This table reports calculated mean nearest-neighbour distance, density and effective electron mass for 15 crystals of space group P4mm that contain oxygen. The calculations used r2SCAN in the unnamed code. Mean atomic masses were determined from the formulas and are not computed results. Not all of these crystals are necessarily accessible. Calculations of this kind do not decide the question, and some crystals exist only on paper.

| crystal | mean nearest-neighbour distance (Å) | density (g/cm³) | mean atomic mass (u) | electron mass (mₑ) |
|---|---|---|---|---|
| MgZrO3 | 2.0080 | 3.8 | 32.7 | 0.465 |
| TaNbP2O10 | 1.6009 | 4.9 | 35.4 | 1.649 |
| SrTiO3 | 2.0796 | 5.1 | 36.7 | 0.618 |
| ZrSnO3 | 2.0921 | 5.9 | 51.6 | 0.337 |
| BaTiO3 | 2.0838 | 6.0 | 46.6 | 0.675 |
| Ba2ZrTiO6 | 2.1425 | 6.1 | 51.0 | 0.685 |
| MgHfO3 | 2.0082 | 6.1 | 50.2 | 0.426 |
| Sr2TiPbO6 | 2.0799 | 6.3 | 52.6 | 0.678 |
| Ba2TiPbO6 | 2.1448 | 7.2 | 62.6 | 0.429 |
| KTaBi2O6 | 2.1617 | 7.8 | 73.4 | 0.391 |
| PbZrO3 | 2.1355 | 7.9 | 69.3 | 0.338 |
| LaAg2BiSe2O2 | 2.5549 | 8.0 | 94.2 | 0.194 |
| TiSnPb2O6 | 2.0509 | 8.5 | 67.7 | 0.525 |
| SrHf2PbO6 | 2.1611 | 8.8 | 74.8 | 0.519 |
| AgBiO2 | 2.2622 | 9.3 | 87.2 | 1.088 |

Among the entries, the highest density belongs to AgBiO2, at 9.3 g/cm³, and the lowest to MgZrO3, at 3.8 g/cm³. A higher density generally goes with a higher mean atomic mass in this set. Comparing MgHfO3 with ZrSnO3 gives a counterexample. The density of MgHfO3 (6.1 g/cm³) exceeds that of ZrSnO3 (5.9 g/cm³), while the mean atomic mass of MgHfO3 (50.2 u) is lower than that of ZrSnO3 (51.6 u). Likewise, TiSnPb2O6 has a higher density than KTaBi2O6 (8.5 g/cm³ and 7.8 g/cm³, respectively), while the mean atomic mass of TiSnPb2O6 (67.7 u) is lower than that of KTaBi2O6 (73.4 u). That KTaBi2O6 is less dense than TiSnPb2O6 despite its heavier atoms is explained by the room its atoms occupy: the volume per atom is 15.6 Å³, compared with 13.3 Å³. PbZrO3 and LaAg2BiSe2O2 have nearly the same density (7.9 g/cm³ and 8.0 g/cm³), but their mean atomic mass differs clearly: 69.3 u against 94.2 u. Averaged over the 3 crystals that contain bismuth, the density is 8.4 g/cm³. For the remaining crystals, the mean is 6.4 g/cm³.